## Data on crystals of three elements: minimum direct gaps

Listed here are 14 crystals of three elements together with their minimum direct gaps, which were computed with B3LYP using VASP. The crystal structures used here had been relaxed beforehand with PBE. The mean atomic mass listed in the table is not a result of the calculations but follows directly from the chemical formula.

| crystal | structure | minimum direct gap (eV) | mean atomic mass (u) |
|---|---|---|---|
| Zn4CdTe5 | I-4m2 | 1.92 | 101.19 |
| Ba4Br6O | P6_3mc | 5.90 | 94.98 |
| PbZrO3 | cubic perovskite | 3.95 | 69.28 |
| Zn4HgS5 | I-4m2 | 2.53 | 62.24 |
| HfGeO3 | cubic perovskite | 3.33 | 59.82 |
| Hf3SiO8 | P2/m | 4.90 | 57.63 |
| Li4AgBr5 | I4/mmm | 4.96 | 53.52 |
| ZnGeN2 | P3m1 | 0.74 | 41.51 |
| NbCuO3 | R-3c | 1.78 | 40.89 |
| Sc2GaN3 | P-3m1 | 3.64 | 33.61 |
| NbAlO4 | P-4m2 | 3.81 | 30.65 |
| ZnSiN2 | P3m1 | 2.34 | 30.37 |
| TiSiO4 | P-6m2 | 5.73 | 23.32 |
| ScBN2 | Pna2_1 | 3.54 | 20.95 |

Of all the crystals in the table, Ba4Br6O shows the largest minimum direct gap (5.90 eV) and ZnGeN2 the smallest (0.74 eV). The values give no clear sign that the minimum direct gap depends on the mean atomic mass here. For the 4 crystals that contain zinc, the mean minimum direct gap comes to 1.88 eV, and for the others to 4.15 eV.